### Table of density of states near the Fermi level and substitution energy for titanium-doped crystals that contain vanadium

The following table covers 6 titanium-doped crystals that contain vanadium. The density of states near the Fermi level and substitution energy given there were calculated in the unnamed plane-wave code with HSE06.

| crystal | crystal structure | defect | DOS within 0.4 eV of the Fermi level (states/eV per atom) | substitution energy (eV) |
|---|---|---|---|---|
| TaV2 | cubic Laves | Ti-doped, cell of 24 atoms | 1.062 | 0.91 |
| V | bcc | Ti-doped, cell of 32 atoms | 1.227 | 0.34 |
| V3Sn | Pm-3n | Ti-doped, cell of 32 atoms | 0.879 | 0.03 |
| V3Ni | Pm-3n | Ti-doped, cell of 32 atoms | 0.767 | −0.10 |
| V3Pd | Pm-3n | Ti-doped, cell of 32 atoms | 0.839 | −0.46 |
| VIr3 | Cu3Au type | Ti-doped, cell of 32 atoms | 0.336 | −1.26 |

At 1.227 states/eV per atom, the density of states near the Fermi level of Ti-doped V is the highest in the table. That of Ti-doped VIr3, at 0.336 states/eV per atom, is the lowest. Crystals with a higher density of states near the Fermi level tend, on the whole, to have a higher substitution energy as well. An exception can be seen in Ti-doped V, whose density of states near the Fermi level (1.227 states/eV per atom) is higher than that of Ti-doped TaV2 (1.062 states/eV per atom), while its substitution energy (0.34 eV) is lower than that of Ti-doped TaV2 (0.91 eV).